### Surface energy and mean nearest-neighbour distance of films with (101) faces: calculated values

The surface energy and mean nearest-neighbour distance of 10 films with (101) faces have been calculated with MACE-MPA-0, using MACE 0.3.16. The results are collected in the following table.

| crystal | crystal structure | film | surface energy (J/m²) | mean nearest-neighbour distance (Å) |
|---|---|---|---|---|
| HfO2(101) | P4_2/nmc | 8.8 Å | 1.01 | 2.0794 |
| Cu2PS4(101) | I-42m | 13.8 Å | 0.17 | 2.1150 |
| Ta2Be(101) | I4/mcm | 5.6 Å | 2.45 | 2.4524 |
| FeNi(101) | P4/mmm | 8.1 Å | 2.26 | 2.4754 |
| BaFe2As2(101) | I4/mmm | 11.2 Å | 0.96 | 2.5177 |
| ZnIn2Se4(101) | I-42m | 15.7 Å | 0.38 | 2.5207 |
| Ti4NbRu5(101) | P4/m | 5.6 Å | 2.57 | 2.5216 |
| TiMo5(101) | P4/mmm | 6.0 Å | 2.99 | 2.5763 |
| PtRh(101) | P4/mmm | 11.3 Å | 1.79 | 2.7465 |
| Sn(101) | I4_1/amd | 11.3 Å | 0.36 | 3.0172 |

Of all entries, TiMo5(101) has the highest surface energy, at 2.99 J/m², while Cu2PS4(101) has the lowest, at 0.17 J/m². Across these crystals, the surface energy gives no clear indication of the mean nearest-neighbour distance.